## Effective electron mass and band gap of crystals that contain sulfur

For 6 crystals that contain sulfur we have calculated the effective electron mass and band gap with LDA, using SIESTA, and the results are collected in the following table. The crystal structures had been relaxed beforehand with another method, r2SCAN+D3(BJ). One column stands apart: the mean atomic mass is fixed by the formula and is not a result of the calculations.

| crystal | mean atomic mass (u) | electron mass (mₑ) | band gap (eV) |
|---|---|---|---|
| SnSeS (P3m1) | 76.6 | 0.3 | 0.826 |
| HgH3CSO3 (C2/c) | 32.9 | 0.6 | 3.159 |
| BiSBr (Pnma) | 107.0 | 0.4 | 1.769 |
| HfSnS4 (P-3m1) | 70.9 | 0.5 | 0.903 |
| H2C7S6 (P-1) | 18.6 | 2.5 | 0.863 |
| Si3GeS8 (I-42m) | 34.4 | 0.5 | 0.991 |

The band gap and the effective electron mass do not appear to be related in any clear way for these crystals. The band gap spans a range from 0.826 eV for SnSeS up to 3.159 eV for HgH3CSO3. With LDA, calculated band gaps tend to come out smaller than the measured values.